## Calculated formation energy and estimated Vickers hardness of crystals of space group Pm that contain germanium

For 8 crystals of space group Pm that contain germanium, the formation energy and estimated Vickers hardness were computed with PET-MAD-S 1.6 using UPET 0.3.1, and the results are given in the table.

| crystal | formation energy (eV/atom) | estimated Vickers hardness (GPa) |
|---|---|---|
| Si4GeSnN8 | -0.7582 | 11.65 |
| Ge5SnN8 | -0.0848 | 10.31 |
| SiGeSnN4 | -0.3227 | 10.18 |
| Si10GeSn | 0.0462 | 7.51 |
| Si5Ge5SnC | 0.2193 | 7.15 |
| Ge3Sn3N8 | 0.0591 | 6.97 |
| Si5Ge7 | 0.0027 | 6.92 |
| Si6Ge3Sn7 | 0.1677 | 4.47 |

A higher estimated Vickers hardness tends to go with a lower formation energy, although the relation is not strict. Compared with Si5Ge7, Si5Ge5SnC has a higher estimated Vickers hardness (7.15 GPa versus 6.92 GPa) but a higher formation energy (0.2193 eV/atom versus 0.0027 eV/atom), contrary to the general pattern. The 4 crystals that contain nitrogen have a mean formation energy of -0.2767 eV/atom, compared with 0.1090 eV/atom for the rest.